We take 11 point defects in crystals that contain hydrogen and compare their maximum atomic spin moment and gap between filled and empty levels, calculated with PBE using Quantum ESPRESSO.

```
crystal,crystal structure,defect,max. spin moment of an atom (μB),gap between filled and empty levels (eV)
Li4H3BrO3,P2_1/m,6.25% Co,1.691,0.63
LiH2N,Fddd,12.5% Si,0.057,0.98
Na2HCl,C2/m,"Se-doped, +0.5% biaxial strain in the (10-10) plane, cell of 36 atoms",0.561,0.21
CaH2O2,–,"Ca vacancy, sheet, cell of 34 atoms",0.105,0.00
ScHO2,Pnma,"Sc vacancy, cell of 31 atoms",0.236,0.24
LaHO,P4/nmm,12.5% N,0.569,0.00
LiHF2,R-3m,"Cd-doped, cell of 64 atoms",0.237,0.40
CrInH2O4,Pm,"Hg-doped, cell of 32 atoms",2.227,0.00
Li4ZnH3N3,Imm2,16.7% C,0.137,0.00
CsHSO4,P2_1/c,"P-doped, cell of 28 atoms",0.294,0.63
MgZnH4O4,–,"Au-doped, sheet, cell of 40 atoms",0.456,0.65
```

Plot gap between filled and empty levels against maximum atomic spin moment for this set and you get a scatter without an obvious trend.